**Electron affinity, minimum direct gap and ionisation energy in a set of films that contain oxygen**

Here we have 11 films that contain oxygen, and for each of them the electron affinity, minimum direct gap and ionisation energy as calculated with r2SCAN+rVV10. The calculations were run in VASP. The structures used here were not relaxed with the same method. They had been relaxed earlier with PBE.

```
crystal       crystal structure    film  electron affinity (eV)  minimum direct gap (eV)  ionisation energy (eV)
TiSiO4(100)                Cmmm  12.6 Å                     6.2                    1.764                     8.0
GeSnO4(010)                Cmmm  13.3 Å                     6.6                    1.285                     7.8
SnO2(001)                rutile   6.5 Å                     6.1                    1.151                     7.2
LiPbIO(010)                C2/m   6.1 Å                     2.7                    3.200                     5.9
La2O3(0001)               P-3m1  12.4 Å                     1.4                    4.479                     5.8
In2O3(0001)                R-3c   4.9 Å                     4.2                    1.596                     5.8
MgSiO3(0001)                R-3   9.1 Å                     0.8                    4.855                     5.5
HfO2(100)              P4_2/nmc   9.0 Å                     1.7                    3.748                     5.3
Cu2O(111)                 Pn-3m  12.5 Å                     4.3                    0.601                     4.9
ZrTiO4(001)                P2_1   5.1 Å                     1.7                    3.156                     4.7
Ba2PdO3(010)               Immm   4.1 Å                     2.1                    1.205                     3.2
```

If we compare the electron affinity with the minimum direct gap, the one generally rises as the other falls, though not in every case. TiSiO4(100) does not fit this tendency: its electron affinity is larger than that of Ba2PdO3(010) (6.2 eV against 2.1 eV), yet its minimum direct gap is larger (1.764 eV against 1.205 eV).